The table lists the Poisson's ratio, mean nearest-neighbour distance and shear modulus of 9 crystals of space group P3m1. We calculate all values with SevenNet-l3i5 in SevenNet.

```
crystal,Poisson's ratio,mean nearest-neighbour distance (Å),shear modulus (GPa)
Si7PbC8,0.272,1.918,107
Pb3TeSeS,0.290,3.097,21
Ti3Al2Mo3C4,0.316,2.217,79
Al8As7P,0.298,2.447,32
MgZn2S3,0.329,2.372,25
Si7Sn9,0.340,2.607,18
Zn2CdHg3Te6,0.342,2.786,13
ScInO3,0.392,2.137,28
GaInAsN,0.336,2.164,24
```

The shear modulus ranges from 13 GPa for Zn2CdHg3Te6 up to 107 GPa for Si7PbC8. Most crystals follow one pattern here: the larger the mean nearest-neighbour distance, the lower the shear modulus. Al8As7P does not follow this trend. Its mean nearest-neighbour distance is larger than that of GaInAsN (2.447 Å against 2.164 Å), but its shear modulus is higher (32 GPa against 24 GPa).